Below are 13 point defects in crystals that contain aluminium with their distance to the site's neighbours and maximum atomic spin moment. Each value was computed in the unnamed code at the r2SCAN level.

| crystal | crystal structure | defect | mean distance to neighbours (Å) | max. spin moment of an atom (μB) |
|---|---|---|---|---|
| Al2O3 | C2/m | Zn-doped, cell of 40 atoms | 1.90 | 0.184 |
| ScZnAlO4 | R3m | Cu-doped, −3% biaxial strain in the (0001) plane, cell of 28 atoms | 1.95 | 0.622 |
| AlGaPN | Pmn2_1 | 12.5% Mn | 2.00 | 3.421 |
| AlGaO3 | R-3 | Co-doped, cell of 40 atoms | 2.02 | 2.929 |
| LaAlO3 | R-3c | 12.5% Pb | 2.21 | 0.226 |
| AlGa7N8 | Cm | Si-doped, cell of 48 atoms | 2.25 | 0.169 |
| AlGa2In3N6 | Cm | Hg-doped, cell of 36 atoms | 2.25 | 0.228 |
| Al4Bi2O9 | Pbam | P-doped, cell of 30 atoms | 2.43 | 0.444 |
| BaAl2Se2S2 | Cccm | 6.25% As | 2.46 | 0.415 |
| AlNi3 | Cu3Au type | Fe-doped, cell of 32 atoms | 2.51 | 2.991 |
| AlFe3 | Fm-3m | 12.5% Pb | 2.62 | 2.697 |
| Mg2AlAgTe4 | I-42m | Sb-doped, cell of 40 atoms | 2.76 | 0.262 |
| Mn3Al10 | P6_3/mmc | Si-doped, cell of 26 atoms | 2.81 | 2.120 |

Sorting by maximum atomic spin moment does not sort the distance to the site's neighbours in any clear way.